This table holds calculated band gaps for 15 crystals of space group Amm2 that contain oxygen. The method was PBE, run in FLEUR. Unlike the other values, the mean atomic mass is simply worked out from the formula.

```
crystal     band gap (eV)  mean atomic mass (u)
ZrHf3O8               4.4                    63
Zr3HfO8               4.1                    48
SrHfO3                3.8                    63
ZnBe3O4               3.6                    20
PbZrO3                2.7                    69
Zr3GeO8               2.6                    40
HfGeO3                2.5                    60
CaTiO3                2.3                    27
PbTiO3                2.2                    61
SrTiO3                2.0                    37
MgZn3O4               1.3                    36
GeSnO3                1.0                    48
La4Se3S2O2            1.0                    81
SnPbO3                0.9                    75
NbW2O8                0.0                    54
```

Of all the crystals here, ZrHf3O8 has the largest band gap: 4.4 eV. At the other end sits NbW2O8, with 0.0 eV. The mean atomic mass says little about the band gap here. The two do not follow each other in any clear way. The mean band gap is 3.7 eV for the 4 crystals that contain hafnium, and 1.8 eV for the rest. Expect PBE band gaps to be smaller than measured ones, as a rule.